In the table I have put together the band gap and density of 15 crystals that contain tellurium. I calculated every value myself in GPAW 26.7.0 at the WC level.

\begin{tabular}{lrrr}
\hline
crystal & structure & band gap (eV) & density (g/cm³) \\
\hline
PbTe & Cmcm & 0.00 & 8.23 \\
Sc2GeTe2Se2 & I-4m2 & 0.23 & 5.44 \\
HgTe & zinc blende & 0.00 & 7.87 \\
Al2TeC & I-42d & 0.63 & 4.34 \\
Na2Cu2TeSe & P4mm & 0.18 & 5.15 \\
AlGaTeSeS & Cc & 1.79 & 4.19 \\
LaTe & rock salt & 0.00 & 6.77 \\
TeSe & P4/mmm & 0.00 & 6.42 \\
ZnTe & zinc blende & 1.24 & 5.77 \\
Cd4TeSeS2 & Pm & 0.33 & 5.42 \\
Ge2Sn2TeSe3 & P4/mmm & 0.00 & 6.15 \\
GeTe & rock salt & 0.20 & 6.47 \\
PdTe & rock salt & 0.00 & 9.29 \\
SnTe & rock salt & 0.00 & 6.61 \\
CdTe & zinc blende & 0.65 & 5.88 \\
\hline
\end{tabular}

When I compared the band gap with the density, a larger band gap was most of the time linked to a lower density. For CdTe and Na2Cu2TeSe, the relation is reversed. The band gap of CdTe is larger (0.65 eV against 0.18 eV), but its density is higher (5.88 g/cm³ against 5.15 g/cm³). The crystals ZnTe 5.77 g/cm³, CdTe 5.88 g/cm³, HgTe 7.87 g/cm³ differ only in one element, which moves down a group. Along this series the density increases every time. Calculations of this kind say nothing about whether all of these crystals can be made, and a few of them have only been described on paper.